# Computed gap between filled and empty levels and maximum atomic spin moment for indium vacancies

We calculated the gap between filled and empty levels and maximum atomic spin moment of 9 indium vacancies. The method was r2SCAN. The calculations ran in the unnamed plane-wave code. Structure relaxation was done separately, with PBE.

```
crystal	crystal structure	defect	gap between filled and empty levels (eV)	max. spin moment of an atom (μB)
In2PN	P-4m2	In vacancy, cell of 31 atoms	0.00	0.24
AlInCu2O4	P-3m1	In vacancy, cell of 31 atoms	0.00	0.24
GaInS3	R3c	In vacancy, cell of 29 atoms	0.00	0.27
AlGaIn2O6	P-6m2	In vacancy, cell of 39 atoms	0.00	0.37
YGaIn2O6	R3	In vacancy (site 1 of 2), cell of 39 atoms	0.30	0.56
AlGaIn4N6	Cm	In vacancy (site 1 of 4), cell of 35 atoms	0.16	0.57
InAlN2	Cm	In vacancy (site 3 of 3), cell of 35 atoms	0.14	0.64
InN	wurtzite	In vacancy, cell of 35 atoms	0.00	0.64
ScIn2N3	Cmc2_1	In vacancy (site 1 of 2), cell of 23 atoms	0.34	0.69
```

A similar maximum atomic spin moment does not mean a similar gap between filled and empty levels. The In vacancy in YGaIn2O6 and the In vacancy in AlGaIn4N6 show this. Their maximum atomic spin moments are 0.56 μB and 0.57 μB, their gaps between filled and empty levels 0.30 eV and 0.16 eV. As a rule, a larger maximum atomic spin moment goes with a larger gap between filled and empty levels in this table. An exception is the In vacancy in InN. Its maximum atomic spin moment of 0.64 μB is larger than the 0.56 μB of the In vacancy in YGaIn2O6. Its gap between filled and empty levels of 0.00 eV is smaller than the 0.30 eV of the In vacancy in YGaIn2O6.